The following table gives maximum atomic spin moment and density of states near the Fermi level for 16 crystals that contain manganese. The values were obtained from PBE calculations performed with GPAW. The geometries were not optimised in these runs but taken from relaxations performed with PBEsol.

```
crystal	max. spin moment of an atom (μB)	DOS within 0.2 eV of the Fermi level (states/eV per atom)
MnCo2Ni4Pt (Pmm2)	2.637	1.47
MnFe6Pt (P4/mmm)	2.397	1.09
MnO2 (P4_2/mnm)	2.444	0.19
NbMnSi (P-62m)	0.695	0.66
MnSnBiN (P3m1)	3.555	0.54
MnFe3Co2 (P-3m1)	2.571	0.95
MnCo2Ge (Heusler)	2.937	0.32
Mn3Co3Sn2 (P4mm)	2.506	1.08
La2TiMnS6 (Fm-3m)	2.604	0.43
Mn3GaCo3Ge (P4mm)	2.159	0.82
Mn5Co4Ni (P4/mmm)	3.056	0.84
CsMn2P2 (I4/mmm)	1.762	0.65
MnGaCo2 (Heusler)	2.605	0.53
LuScMn2O6 (P-3m1)	3.462	0.13
TiMnPb2O6 (P4/mmm)	2.642	0.13
MnCuB8 (C2/m)	0.529	0.28
```

For these crystals, density of states near the Fermi level and maximum atomic spin moment vary largely independently of one another. Of all entries, the maximum atomic spin moment is largest for MnSnBiN, at 3.555 μB, and smallest for MnCuB8, at 0.529 μB.